## Table of mean nearest-neighbour distance and density for crystals of space group I4/mcm

The table holds 8 crystals of space group I4/mcm with their mean nearest-neighbour distance and density, all calculated with PBEsol using Quantum ESPRESSO.

<table>
<tr><th>crystal</th><th>mean nearest-neighbour distance (Å)</th><th>density (g/cm³)</th></tr>
<tr><td>Zr2Si</td><td>2.7422</td><td>6.19</td></tr>
<tr><td>SnPbO3</td><td>2.1715</td><td>9.24</td></tr>
<tr><td>Ba3AlO5</td><td>2.1842</td><td>5.77</td></tr>
<tr><td>CaZrO3</td><td>2.1480</td><td>4.58</td></tr>
<tr><td>InS</td><td>2.6846</td><td>5.06</td></tr>
<tr><td>La3In4Ge</td><td>3.0118</td><td>7.20</td></tr>
<tr><td>AgAuF4</td><td>2.0381</td><td>7.27</td></tr>
<tr><td>AlInO3</td><td>1.9365</td><td>6.37</td></tr>
</table>

The density does not follow the mean nearest-neighbour distance in any obvious way here. SnPbO3 and Ba3AlO5 have nearly the same mean nearest-neighbour distance (2.1715 Å and 2.1842 Å), but clearly different densities (9.24 g/cm³ and 5.77 g/cm³). SnPbO3 has the highest density in the table (9.24 g/cm³), and CaZrO3 has the lowest density (4.58 g/cm³).